# How films with (100) faces differ in maximum atomic spin moment, mean nearest-neighbour distance and work function

None of the values below were measured. The maximum atomic spin moment, mean nearest-neighbour distance and work function of these 7 films with (100) faces were calculated with PBEsol in Quantum ESPRESSO.

| crystal | crystal structure | film | max. spin moment of an atom (μB) | mean nearest-neighbour distance (Å) | work function (eV) |
|---|---|---|---|---|---|
| Mn2AlB2(100) | Cmmm | 7.2 Å | 2.249 | 1.9971 | 4.6 |
| MnAlGe(100) | P4/nmm | 3.8 Å | 2.852 | 2.4978 | 4.5 |
| MnFe3Co(100) | – | 11 Å, Mn at the surface | 3.146 | 2.4076 | 4.2 |
| VO2(100) | rutile | 9.1 Å | 0.968 | 1.8249 | 5.7 |
| VPd3(100) | I4/mmm | 7.6 Å | 1.223 | 2.5777 | 4.8 |
| Fe2CoNi(100) | I-4m2 | 6.9 Å | 2.852 | 2.4075 | 4.6 |
| VNi4Si2Ge(100) | – | 9 Å, V at the surface | 1.540 | 2.3184 | 4.2 |

Looking at maximum atomic spin moment alone, MnFe3Co(100) leads with 3.146 μB, and VO2(100) trails with 0.968 μB. By and large, the larger the work function, the smaller the maximum atomic spin moment. The tendency has exceptions, among them Fe2CoNi(100) and VNi4Si2Ge(100). Although the work function of Fe2CoNi(100) is larger, at 4.6 eV against 4.2 eV, its maximum atomic spin moment is larger: 2.852 μB against 1.540 μB. For maximum atomic spin moment, the 3 crystals that contain vanadium average 1.244 μB, against 2.775 μB for the others.